**Ionisation energy and band gap, computed for films that contain aluminium**

The table lists ionisation energy and band gap for 10 films that contain aluminium. All values were calculated at the revPBE level with SIESTA 5.4.2. Before the property calculations, each structure was relaxed with PBE.

```
crystal            crystal structure    film  ionisation energy (eV)  band gap (eV)
Sc2AlN3(001)                    Immm  13.9 Å                    2.83          0.722
CaAl2SiPb(11-20)                P3m1   8.7 Å                    3.34          0.232
AlGaIn2Sb4(11-20)                R3m   6.8 Å                    4.50          0.286
AlGa2Sb2As(11-20)               P3m1   6.5 Å                    4.66          0.254
Al3GaPN3(11-20)                 P3m1   5.0 Å                    4.98          1.250
ScAlMgO4(11-20)                  R3m   4.9 Å                    5.14          3.571
Al2O3(0001)                     R-3c   4.4 Å                    5.55          3.494
LiAlO2(11-20)                   R-3m   8.5 Å                    5.74          3.669
AlGaO3(100)                     C2/m   5.2 Å                    6.60          2.278
NbAlO4(100)                     C2/m  17.5 Å                    7.42          3.144
```

Ionisation energy and band gap tend to rise together across the table. One exception: ionisation energy is 6.60 eV for AlGaO3(100) and 5.14 eV for ScAlMgO4(11-20), while band gap is 2.278 eV for AlGaO3(100) and 3.571 eV for ScAlMgO4(11-20), so the band gap of AlGaO3(100) is smaller despite its higher ionisation energy. The tendency also fails for AlGa2Sb2As(11-20) relative to Sc2AlN3(001). With ionisation energy values of 4.66 eV and 2.83 eV, AlGa2Sb2As(11-20) has the higher ionisation energy, whereas its band gap of 0.254 eV is smaller than the value of 0.722 eV for Sc2AlN3(001). Ionisation energy ranges from 2.83 eV for Sc2AlN3(001) to 7.42 eV for NbAlO4(100). Crystals that contain oxygen (5 entries) have a mean ionisation energy of 6.09 eV, the others one of 4.06 eV.